The minimum direct gap and effective hole mass of crystals that contain lanthanum

For 13 crystals that contain lanthanum, the following table gives the minimum direct gap and effective hole mass as calculated with LDA in FLEUR MaX-R8.1. Before these calculations, all structures were relaxed with PBEsol.

| crystal | minimum direct gap (eV) | hole mass (mₑ) |
|---|---|---|
| NaLaMg4Bi4 (P2/m) | 0.505 | 0.288 |
| LaAlInN3 (P3m1) | 0.634 | 0.646 |
| NaLaMg4As4 (P2/m) | 0.853 | 0.269 |
| LaNbPb2O6 (Fm-3m) | 1.536 | 0.545 |
| LaYS3 (P3m1) | 2.001 | 0.405 |
| KLaTe2 (R-3m) | 2.011 | 0.466 |
| La2TiPbO6 (R-3) | 2.075 | 0.815 |
| La2SeO2 (P-3m1) | 2.393 | 0.961 |
| La2HfPbO6 (R-3) | 2.558 | 0.898 |
| La4SeSO4 (P2/m) | 2.666 | 1.199 |
| KLaS2 (R-3m) | 2.688 | 0.748 |
| NaLaSO (P4/nmm) | 3.072 | 0.743 |
| La2ZrZnO6 (R-3) | 3.747 | 0.948 |

The minimum direct gap ranges from 0.505 eV for NaLaMg4Bi4 up to 3.747 eV for La2ZrZnO6. As a rule of thumb, the effective hole mass tends to be larger where the minimum direct gap is larger. There are exceptions.

Not every crystal fits, though. NaLaSO has a larger minimum direct gap than La2SeO2 (3.072 eV against 2.393 eV), yet a smaller effective hole mass (0.743 mₑ against 0.961 mₑ). LaYS3 is a further exception. Its minimum direct gap is larger than that of LaAlInN3 (2.001 eV against 0.634 eV), yet its effective hole mass is smaller than that of LaAlInN3 (0.405 mₑ against 0.646 mₑ). La4SeSO4 and KLaS2 are almost twins in minimum direct gap (2.666 eV and 2.688 eV) but not in effective hole mass, where they reach 1.199 mₑ and 0.748 mₑ.